In the following table, 8 crystals of space group Pm are compared by their effective electron mass, effective hole mass and minimum direct gap, as calculated with PBEsol in SIESTA 5.4.2. The mean atomic mass is not a calculated result but follows directly from the chemical formula.

| crystal | electron mass (mₑ) | hole mass (mₑ) | minimum direct gap (eV) | mean atomic mass (u) |
|---|---|---|---|---|
| Li2SeC2SN2 | 1.41 | 1.3 | 4.2 | 22 |
| Si5SnN8 | 0.61 | 1.4 | 3.0 | 27 |
| ScAl2InN4 | 0.26 | 0.6 | 2.1 | 34 |
| Cu2SeC2SN2 | 1.81 | 0.6 | 2.2 | 36 |
| Ag2SeC2SN2 | 0.51 | 0.6 | 2.6 | 47 |
| Al2Ga4SbP5 | 0.15 | 0.3 | 0.6 | 51 |
| YGaIn2N4 | 0.12 | 1.9 | 0.8 | 56 |
| Au2SeC2SN2 | 1.17 | 1.0 | 2.3 | 70 |

Among these crystals, Cu2SeC2SN2 shows the largest effective electron mass (1.81 mₑ), while YGaIn2N4 shows the smallest (0.12 mₑ). Across the table, the effective electron mass is usually larger where the minimum direct gap is larger.

Compared with Cu2SeC2SN2, Si5SnN8 has a larger minimum direct gap (3.0 eV versus 2.2 eV) but a smaller effective electron mass (0.61 mₑ versus 1.81 mₑ), contrary to the general pattern. For the series Cu2SeC2SN2 1.81 mₑ, Ag2SeC2SN2 0.51 mₑ, Au2SeC2SN2 1.17 mₑ, whose members differ only in one element taken from successive periods of the same group, the effective electron mass changes irregularly from step to step.